## A table of density of states near the Fermi level, density and mean nearest-neighbour distance for crystals of space group P-6m2 that contain ruthenium

Below you will find 10 crystals of space group P-6m2 that contain ruthenium. Their density of states near the Fermi level, density and mean nearest-neighbour distance were calculated with PBEsol, and VASP was the program used.

| crystal | DOS within 0.2 eV of the Fermi level (states/eV per atom) | density (g/cm³) | mean nearest-neighbour distance (Å) |
|---|---|---|---|
| Ir3Ru3W2 | 0.504 | 18.40 | 2.69 |
| Ir3Ru7 | 0.840 | 15.73 | 2.64 |
| Rh3Ru7 | 0.975 | 12.61 | 2.63 |
| Ru4Mo | 0.941 | 12.11 | 2.65 |
| AlRu7 | 0.775 | 11.40 | 2.62 |
| CoNi2Ru | 1.382 | 10.16 | 2.47 |
| Ru2CO | 0.890 | 9.54 | 2.09 |
| RuMoCN | 0.683 | 9.38 | 2.13 |
| NbRuBr2N2 | 0.621 | 6.19 | 2.19 |
| Al3Ru | 0.582 | 5.00 | 2.60 |

As a general pattern, the density tends to be higher where the mean nearest-neighbour distance is larger. Some crystals may not follow it. Looking closely, Al3Ru and Ru2CO do not fit the pattern. The mean nearest-neighbour distance is 2.60 Å for Al3Ru and 2.09 Å for Ru2CO, while the density is 5.00 g/cm³ for Al3Ru and 9.54 g/cm³ for Ru2CO, so the density of Al3Ru is lower.